Calculated density and maximum zone-centre phonon frequency without LO shift for crystals of space group P4/mmm

The table below lists the density and maximum zone-centre phonon frequency without LO shift of 18 crystals of space group P4/mmm, all calculated with HSE06 in the unnamed code.

| crystal | density (g/cm³) | max. phonon at Γ, no LO shift (cm⁻¹) |
|---|---|---|
| Ca2Ti2O5 | 3.919 | 560.44 |
| KSrZr2O6 | 4.690 | 759.80 |
| BaNaZr2O6 | 5.036 | 742.50 |
| InP2BrO4 | 5.193 | 641.17 |
| KSrNb2O6 | 5.297 | 755.20 |
| CdSnS2 | 5.499 | 180.72 |
| Al4GaCo5 | 7.029 | 449.73 |
| Ti2NiMo | 7.139 | 320.20 |
| La2CuPd | 7.464 | 116.90 |
| NbAl5Rh4 | 7.714 | 417.33 |
| V5Mo3 | 8.161 | 317.50 |
| NiAuSn4 | 8.937 | 163.14 |
| Cu5Ag | 9.062 | 225.60 |
| Al2CuRh3 | 9.074 | 383.74 |
| Ti2CuW | 9.298 | 298.93 |
| SiGePb6O2 | 9.370 | 360.96 |
| TaMo7 | 11.286 | 267.06 |
| InAg2Au | 11.809 | 143.38 |

InAg2Au has the highest density in the table at 11.809 g/cm³, while Ca2Ti2O5 has the lowest at 3.919 g/cm³. There is a general tendency for the density to be lower where the maximum zone-centre phonon frequency without LO shift is higher, with some exceptions. This does not hold for Al2CuRh3 and CdSnS2: the maximum zone-centre phonon frequency without LO shift of Al2CuRh3 is higher (383.74 cm⁻¹ compared with 180.72 cm⁻¹), but its density is higher, 9.074 g/cm³ against 5.499 g/cm³. The mean density is 5.584 g/cm³ over the 6 crystals that contain oxygen and 8.539 g/cm³ over the others.